Band gap and net spin moment per atom for a set of crystals of three elements

What follows is a table of 9 crystals of three elements with their band gap and net spin moment per atom, each value calculated with r2SCAN in VASP 6.6.1. The crystal structures themselves had been relaxed beforehand with r2SCAN+rVV10.

| crystal | structure | band gap (eV) | net moment per atom (μB) |
|---|---|---|---|
| NiPS3 | C2/m | 1.4 | 0.000 |
| BiFeO3 | P4mm | 1.6 | 0.000 |
| Re2Cl5O4 | P1 | 1.1 | 0.091 |
| VPtS4 | P2/m | 0.0 | 0.175 |
| ReSnSe4 | P2/m | 0.0 | 0.310 |
| NiH2O2 | P-3m1 | 2.6 | 0.400 |
| CoH2O2 | P-3m1 | 0.0 | 0.600 |
| MnSb2S4 | C2/m | 1.1 | 0.714 |
| CrClO | Pmmn | 1.5 | 1.000 |

The net spin moment per atom and the band gap do not seem to be connected in any obvious way here.